All values in the table were calculated with r2SCAN+D4 in VASP and give the mean nearest-neighbour distance and effective hole mass of 6 crystals that contain nitrogen.

| crystal | structure | mean nearest-neighbour distance (Å) | hole mass (mₑ) |
|---|---|---|---|
| Al4PN3 | Cm | 1.952 | 0.40 |
| GaN | wurtzite | 1.943 | 0.44 |
| CsCN | Amm2 | 1.867 | 1.91 |
| GaBN2 | P-4m2 | 1.706 | 0.54 |
| KN3 | R-3m | 1.593 | 2.27 |
| AgNO2 | Imm2 | 1.509 | 1.62 |

A larger effective hole mass mostly goes with a smaller mean nearest-neighbour distance. CsCN runs against this tendency: its effective hole mass is larger than that of GaBN2 (1.91 mₑ vs. 0.54 mₑ), but its mean nearest-neighbour distance is larger (1.867 Å vs. 1.706 Å). Among these crystals, Al4PN3 has the largest mean nearest-neighbour distance, at 1.952 Å, and AgNO2 the smallest mean nearest-neighbour distance, at 1.509 Å.